Table of minimum direct gap, effective electron mass and volume per atom for crystals of four elements

Listed below are 12 crystals of four elements with their minimum direct gap, effective electron mass and volume per atom, as calculated with PBE+D3(BJ) in VASP. The calculations did not settle whether each of these crystals can be made. Some of them exist only on paper.

| crystal | structure | minimum direct gap (eV) | electron mass (mₑ) | volume per atom (Å³) |
|---|---|---|---|---|
| BiSb3Te3S3 | Cm | 0.400 | 0.2 | 27.740 |
| CuSbP2Se6 | P-31c | 0.539 | 0.1 | 23.349 |
| ZrGe2SnO8 | Pmm2 | 0.882 | 0.2 | 11.012 |
| K4PbTeC | R3m | 0.937 | 1.6 | 40.184 |
| Ca6Bi3Br2Cl | P31m | 1.071 | 0.2 | 35.490 |
| LiNbSb2O6 | P4mm | 1.132 | 0.6 | 14.422 |
| AlAuBr2Cl2 | Cm | 1.325 | 0.2 | 25.900 |
| ZrCdBr2O2 | P4mm | 1.344 | 0.4 | 19.052 |
| Zr2SiGeO8 | Pmm2 | 1.678 | 0.4 | 10.622 |
| Al2AsNO8 | P222 | 2.865 | 0.7 | 14.408 |
| Al2GaBN4 | Cm | 2.999 | 0.4 | 9.451 |
| LiH3CO3 | Pna2_1 | 5.211 | 3.0 | 9.430 |

The crystals with the larger volume per atom generally had the smaller minimum direct gap. An exception was AlAuBr2Cl2: its volume per atom of 25.900 Å³ was larger than the 11.012 Å³ of ZrGe2SnO8, yet its minimum direct gap, 1.325 eV, was larger than that of ZrGe2SnO8, 0.882 eV. A mean volume per atom of 13.158 Å³ was found for the 6 crystals that contain oxygen, compared with 27.019 Å³ for the remainder. With a volume per atom of 9.451 Å³, Al2GaBN4 was close to LiH3CO3 (9.430 Å³), but its minimum direct gap of 2.999 eV differed clearly from the 5.211 eV of LiH3CO3.